**Formation energy, bulk modulus and Young's modulus of crystals of space group Pm-3m**

The formation energy, bulk modulus and Young's modulus given below for 9 crystals of space group Pm-3m were obtained from LDA calculations performed with SIESTA.

| crystal | formation energy (eV/atom) | bulk modulus (GPa) | Young's modulus (GPa) |
|---|---|---|---|
| Li12Bi3Sb | -0.64 | 34.4 | 66.3 |
| BaSr3Cl8 | -2.93 | 43.9 | 40.7 |
| Ca3SnTe4 | -1.39 | 45.9 | 66.4 |
| CaSn3Te4 | -0.65 | 51.1 | 71.2 |
| Mg8Si3Ge | -0.19 | 59.6 | 115.2 |
| CaMg3Se4 | -1.52 | 64.1 | 106.0 |
| ScGe4Sn3 | -0.01 | 70.0 | 41.5 |
| Ba3MgO4 | -2.66 | 91.7 | 122.2 |
| NbW3C4 | -0.05 | 387.6 | 497.6 |

The values of bulk modulus span the interval between 34.4 GPa, for Li12Bi3Sb, and 387.6 GPa, for NbW3C4. There is a broad tendency for the bulk modulus to increase with the Young's modulus: entries with a higher Young's modulus mostly show a higher bulk modulus. The trend does not hold for CaSn3Te4 and ScGe4Sn3. The Young's modulus is higher for CaSn3Te4 (71.2 GPa) than for ScGe4Sn3 (41.5 GPa), but the bulk modulus of CaSn3Te4, 51.1 GPa, is lower than the 70.0 GPa of ScGe4Sn3.